## Computed longitudinal speed of sound, Debye temperature and volume per atom for crystals of four elements

I computed the longitudinal speed of sound, Debye temperature and volume per atom for 15 crystals of four elements with MACE-MPA-0+D3(BJ), using MACE 0.3.16, and collect the results in the following table.

<table>
<tr><th>crystal</th><th>structure</th><th>longitudinal speed of sound (km/s)</th><th>elastic Debye temperature (K)</th><th>volume per atom (Å³)</th></tr>
<tr><td>LaAlSi2O7</td><td>C2</td><td>7.436</td><td>595.06</td><td>11.6</td></tr>
<tr><td>Mg4HfSiO8</td><td>F-43m</td><td>7.232</td><td>584.82</td><td>10.6</td></tr>
<tr><td>HfGeSn2O8</td><td>P2/m</td><td>6.671</td><td>532.73</td><td>11.7</td></tr>
<tr><td>Ca2ScNbO6</td><td>Pmm2</td><td>6.637</td><td>493.15</td><td>13.5</td></tr>
<tr><td>LaTaGe2O8</td><td>I-4m2</td><td>6.502</td><td>464.02</td><td>12.8</td></tr>
<tr><td>Sc2GaInO6</td><td>Cm</td><td>6.135</td><td>435.39</td><td>12.8</td></tr>
<tr><td>ScAlIn2N4</td><td>P-42m</td><td>6.107</td><td>422.61</td><td>13.8</td></tr>
<tr><td>TiVP4O14</td><td>P1</td><td>5.986</td><td>490.98</td><td>13.1</td></tr>
<tr><td>BaSrHf2O6</td><td>Cmcm</td><td>5.977</td><td>465.21</td><td>14.2</td></tr>
<tr><td>Ba3HfSn2O9</td><td>P-3m1</td><td>5.969</td><td>472.73</td><td>14.4</td></tr>
<tr><td>ZrHfTi2S8</td><td>Pm</td><td>5.235</td><td>347.16</td><td>18.4</td></tr>
<tr><td>Si2SnCO8</td><td>C2</td><td>4.966</td><td>428.48</td><td>11.9</td></tr>
<tr><td>Sr2TaBiO6</td><td>P2_1/c</td><td>4.957</td><td>347.17</td><td>14.8</td></tr>
<tr><td>AlGaInAs3</td><td>P3m1</td><td>4.606</td><td>271.13</td><td>24.6</td></tr>
<tr><td>MgHfIn6O12</td><td>C2</td><td>4.461</td><td>228.51</td><td>15.1</td></tr>
</table>

The longitudinal speed of sound is highest for LaAlSi2O7, with 7.436 km/s, and lowest for MgHfIn6O12, with 4.461 km/s. In most cases, the crystal with the higher Debye temperature also has the higher longitudinal speed of sound. One counterexample is TiVP4O14 compared with LaTaGe2O8. Its Debye temperature is higher (490.98 K versus 464.02 K), while its longitudinal speed of sound is lower (5.986 km/s versus 6.502 km/s). Comparing Ba3HfSn2O9 with Sc2GaInO6 gives another exception: although Ba3HfSn2O9 has the higher Debye temperature, 472.73 K against 435.39 K, its longitudinal speed of sound (5.969 km/s) is lower than that of Sc2GaInO6 (6.135 km/s). Split into two groups, the table gives a mean longitudinal speed of sound of 5.327 km/s for the 4 crystals that contain indium and 6.143 km/s for all others.